### Crystals of three elements: minimum direct gaps

This table collects calculated minimum direct gaps for 8 crystals of three elements. The calculations were carried out in the unnamed code with HISS. The geometries come from an earlier relaxation with r2SCAN. It should be said that the mean atomic mass is taken from the formula and is not an output of the calculations.

```
crystal           mean atomic mass (u)  minimum direct gap (eV)
Al6AsN5 (P31m)                      26                     4.74
AlAgS2 (P3m1)                       50                     3.52
KTaO2 (P6_3/mmc)                    63                     2.47
NiPbO2 (Cmcm)                       74                     3.34
Mg3ZnTe4 (P-43m)                    81                     3.12
BeHg2S3 (Imm2)                      84                     1.91
CdPbP2 (I-42d)                      95                     0.36
La5As4P (Immm)                     103                     0.61
```

Broadly speaking, the mean atomic mass falls as the minimum direct gap rises, though there are some exceptions. NiPbO2 and KTaO2 are a case where the tendency fails, since NiPbO2 has the larger minimum direct gap (3.34 eV compared with 2.47 eV) but a mean atomic mass that is higher (74 u compared with 63 u). The minimum direct gap is largest for Al6AsN5, at 4.74 eV, and smallest for CdPbP2, at 0.36 eV.